What follows is a set of 9 films that contain germanium, with the band gap, ionisation energy and electron affinity of each worked out by calculation with PBE+D3 in CP2K 2026.2. The structures used here come from an earlier relaxation with PBE, a different method from the one used for the values.

```
crystal,crystal structure,film,band gap (eV),ionisation energy (eV),electron affinity (eV)
Si2GeC(110),Pmc2_1,6.0 Å,0.38,4.85,4.5
Ge2SnN4(010),P2_1/m,6.4 Å,0.56,6.08,5.5
Ge5Sn(11-20),P3m1,"8.4 Å, H-capped",0.72,4.56,3.8
Ge3N4(0001),P6_3/m,6.2 Å,0.99,6.17,5.2
ZnGeO3(11-20),R3c,10.2 Å,1.07,7.01,5.9
GeSnO4(110),I4_1md,9.4 Å,1.36,8.05,6.7
GeO2(100),Pbcn,8.8 Å,1.62,8.32,6.7
CsGeBr3(11-20),R3m,8.0 Å,2.59,5.80,3.2
SiGeO4(001),P2_1/c,7.0 Å,2.90,7.19,4.3
```

Of all the crystals here, GeO2(100) has the highest ionisation energy, at 8.32 eV, and Ge5Sn(11-20) the lowest ionisation energy, at 4.56 eV. Where the electron affinity is larger, the ionisation energy is usually higher as well. One pair that breaks the pattern is Ge2SnN4(010) and SiGeO4(001). Although Ge2SnN4(010) has a larger electron affinity (5.5 eV, compared with 4.3 eV for SiGeO4(001)), its ionisation energy is lower (6.08 eV, compared with 7.19 eV). The 4 crystals that contain oxygen have a mean ionisation energy of 7.64 eV, against 5.49 eV for the rest.